## Calculated surface energy, work function and band gap of films with (11-20) faces

The surface energy, work function and band gap shown here for 8 films with (11-20) faces are calculated values. GPAW 26.7.0 was used, with PBE as the method.

| crystal | crystal structure | film | surface energy (J/m²) | work function (eV) | band gap (eV) |
|---|---|---|---|---|---|
| InHg(11-20) | R-3m | 9.3 Å | 0.3 | 3.9 | 0.0 |
| InPdSn(11-20) | P3m1 | 5.1 Å | 0.6 | 4.2 | 0.0 |
| TaC(11-20) | P6_3mc | 8.6 Å | 2.2 | 4.3 | 0.0 |
| SiC2(11-20) | P3m1 | 4.4 Å | 1.9 | 4.9 | 0.0 |
| ZrS(11-20) | WC type | 6.9 Å | 1.7 | 3.4 | 0.0 |
| YInN2(11-20) | R-3m | 5.2 Å | 1.9 | 3.6 | 0.0 |
| CoAg(11-20) | WC type | 5.4 Å | 1.1 | 4.3 | 0.0 |
| Si3SnC2(11-20) | P3m1 | 5.3 Å | 0.7 | 4.6 | 0.0 |

In this table, surface energy and work function do not appear to be related in any clear way. Of all crystals in the table, InHg(11-20) has the lowest surface energy (0.3 J/m²) and TaC(11-20) the highest (2.2 J/m²).